### Lattice parameters a of crystals of space group Pm-3, a worked exercise

Consider the following 6 crystals of space group Pm-3. Their lattice parameters a were calculated using the unnamed plane-wave code at the HISS level, and the results are given in the table. The mean atomic mass listed here is fixed by the formula and is not part of the computed data.

```
crystal   a (Å)  mean atomic mass (u)
Nb6CoRh  5.0715                    90
V6SnPb   4.9166                    79
V6SnSb   4.8728                    68
V6AlSn   4.8084                    56
V6GeSn   4.7998                    62
V6SiSn   4.7719                    57
```

Crystals with a higher mean atomic mass tend, on the whole, to have a larger lattice parameter a as well. This does not hold for every pair. Although the mean atomic mass of V6GeSn (62 u) is higher than that of V6AlSn (56 u), the lattice parameter a of V6GeSn is smaller: 4.7998 Å against 4.8084 Å. No crystal in the table exceeds the lattice parameter a of Nb6CoRh, which is 5.0715 Å, and none falls below that of V6SiSn, which is 4.7719 Å.